**Computed band gaps of selected crystals that contain magnesium**

The table lists the band gaps of 12 crystals that contain magnesium, calculated with PBE+D3(BJ) in GPAW. Geometries come from an earlier relaxation with PBE. Unlike the other columns, the mean atomic mass follows directly from the formula.

```
crystal       structure  mean atomic mass (u)  band gap (eV)
MgCd3        Cu3Au type                    90            0.0
MgIn3            I4/mmm                    92            0.0
Mg2PBr              R3m                    40            0.5
Mg2Cd2TeSe3        P3m1                    80            0.9
MgZn3O4            Amm2                    36            1.3
Mg4Te3Se           P3m1                    70            2.0
MgGeO3           I4/mcm                    29            2.2
MgGeO3             C2/c                    29            2.6
MgGa2O4          spinel                    33            3.1
MgZn3Si4N8           P1                    28            3.3
Mg5ZnO6            C2/m                    24            3.4
MgH2             rutile                     9            3.7
```

A larger band gap mostly goes with a lower mean atomic mass in this table. MgGa2O4 has a larger band gap than MgGeO3 (I4/mcm) (3.1 eV against 2.2 eV). Its mean atomic mass is nevertheless higher: 33 u against 29 u.